# The maximum atomic spin moment and gap between filled and empty levels of rhodium-doped crystals

This table lists the maximum atomic spin moment and gap between filled and empty levels of 7 rhodium-doped crystals. All values were calculated with HSE06 in VASP. Before these calculations, each structure was relaxed with r2SCAN.

| crystal | crystal structure | defect | max. spin moment of an atom (μB) | gap between filled and empty levels (eV) |
|---|---|---|---|---|
| ZnTe | zinc blende | Rh-doped, cell of 32 atoms | 1.7 | 1.1 |
| ZnO | wurtzite | Rh-doped, cell of 36 atoms | 2.3 | 1.8 |
| LiTaO3 | R3c | Rh-doped, cell of 40 atoms | 1.1 | 1.3 |
| GaN | wurtzite | Rh-doped, cell of 36 atoms | 1.4 | 0.0 |
| SrTiO3 | I4/mcm | Rh-doped, cell of 40 atoms | 0.7 | 1.4 |
| ZnS | P6_3mc | Rh-doped, cell of 32 atoms | 1.9 | 1.6 |
| TiO2 | I4_1/amd | Rh-doped, cell of 30 atoms | 0.7 | 1.9 |

In this table, knowing the gap between filled and empty levels of a crystal tells you little about its maximum atomic spin moment. The two are not clearly linked. In this table, 3 crystals contain zinc. Their mean maximum atomic spin moment is 2.0 μB. The remaining crystals average 1.0 μB.